### Crystals that contain germanium and their density and volume per atom

Below you will find 15 crystals that contain germanium. Their density and volume per atom were computed with LDA in VASP 6.6.1. Unlike the other columns, the mean atomic mass is taken from the formula and not from the calculations.

| crystal | structure | density (g/cm³) | volume per atom (Å³) | mean atomic mass (u) |
|---|---|---|---|---|
| Ru2Ge3 | P-4c2 | 9.423 | 14.80 | 84.0 |
| ZrAgGe2 | P4/nmm | 8.305 | 17.21 | 86.1 |
| FeGe2 | P4/mmm | 7.998 | 13.92 | 67.0 |
| GeBi4Te7 | P-3m1 | 7.906 | 31.53 | 150.1 |
| ZrCuGe2 | P4/nmm | 7.868 | 15.83 | 75.0 |
| MoSiGe | Cmcm | 7.849 | 13.87 | 65.6 |
| Cu2Ge | antifluorite | 7.774 | 14.22 | 66.6 |
| GeSn3O8 | Immm | 6.855 | 11.24 | 46.4 |
| GeSnTeS | P4/mmm | 5.806 | 25.10 | 87.8 |
| Ge4Se3S | P4/mmm | 5.643 | 20.58 | 69.9 |
| Ge3Sn | P-4m2 | 5.512 | 25.35 | 84.1 |
| SiGe5Sn2 | Ama2 | 5.246 | 24.88 | 78.6 |
| SiGe3 | Cmcm | 4.681 | 21.81 | 61.5 |
| MgGeO3 | P4mm | 4.412 | 10.91 | 29.0 |
| Li2Ge2O5 | Ccc2 | 3.638 | 12.13 | 26.6 |

GeBi4Te7 comes out on top in volume per atom, at 31.53 Å³, while MgGeO3 sits at the bottom with 10.91 Å³. Crystals with a higher mean atomic mass tend to have a larger volume per atom as well, though not in every case. An example that breaks the pattern: Ru2Ge3 (mean atomic mass 84.0 u, volume per atom 14.80 Å³) and SiGe3 (mean atomic mass 61.5 u, volume per atom 21.81 Å³). Although the mean atomic mass of Ru2Ge3 is higher, its volume per atom is smaller. The mean volume per atom is 11.43 Å³ for the 3 crystals that contain oxygen and 19.93 Å³ for all others.